**Computed elastic constant C44, elastic constant C11, elastic constant C13 and effective hole mass of crystals that contain lithium**

The table below lists the elastic constant C44, elastic constant C11, elastic constant C13 and effective hole mass of 17 crystals that contain lithium, calculated with PBE in the unnamed plane-wave code.

```
crystal            C44 (GPa)  C11 (GPa)  C13 (GPa)  hole mass (mₑ)
Li4CdP2 (R-3m)             6      71.98      10.24           0.644
LiYTe2 (R3m)               2      28.80      12.41           1.058
Na4LiH5 (I4/mmm)          24      54.34      13.35           0.809
Li3SI (R3)                15      46.77      16.36           0.767
LiMgP (P-62m)             34     122.64      22.02           0.331
CaLiAs (P-62m)            42      82.42      23.29           0.273
LiAlO2 (R-3m)             58     393.89      26.59           1.823
LiSbS3 (R3c)              25      75.36      27.93           0.820
Li2Mn3CdO8 (R-3m)         26     222.82      30.58           1.690
LiInAg6O4 (R-3m)           5      67.85      57.16           0.619
NaLiTaNbO6 (R3)           43     184.26      58.58           2.934
LiNbO3 (R3c)              46     182.70      58.72           2.049
LiAg3O2 (R-3m)             7      72.28      59.87           0.593
Li2NbVO6 (R-3)           104     276.27      86.51           1.779
Li2TaSbO6 (R3)           117     251.33      89.56           2.187
NaLiTa2O6 (R32)           80     261.57      90.27           2.390
Li2TaAsO6 (R-3)          134     297.56     115.66           2.553
```

The largest effective hole mass in the table belonged to NaLiTaNbO6, at 2.934 mₑ, and the smallest to CaLiAs, at 0.273 mₑ. As a rule, where the effective hole mass was larger, the elastic constant C44 was higher too. Against the tendency, LiYTe2 shows a larger effective hole mass than CaLiAs (1.058 mₑ vs. 0.273 mₑ), while its elastic constant C44 is lower (2 GPa vs. 42 GPa). Of the entries, 4 contain tantalum. Their mean effective hole mass was 2.516 mₑ, against 1.020 mₑ for the others.